Calculated values of band gaps, crystals of two elements

The table lists the band gaps of 13 crystals of two elements, calculated with LDA in FLEUR. Geometries come from a prior relaxation with rev-vdW-DF2. The column for mean atomic mass is derived from the formula of each crystal and involves no calculation.

```
crystal,band gap (eV),mean atomic mass (u)
PdTe2 (Pa-3),0.00,120.5
PbO (Pmn2_1),1.64,111.6
SnSe (P4/nmm),0.00,98.8
MgI2 (CdI2 type),3.29,92.7
PbCl2 (P6_3mc),2.75,92.7
SnSe2 (CdI2 type),0.24,92.2
FeTe (NiAs type),0.00,91.7
GeSe (wurtzite),0.81,75.8
FeSe (zinc blende),0.00,67.4
LiI (I4/mmm),3.71,66.9
MoS2 (P6_3/mmc),0.79,53.4
CuCl2 (C2/m),0.00,44.8
SiC (P-6m2),1.58,20.0
```

The band gap and the mean atomic mass show no clear relation in this table.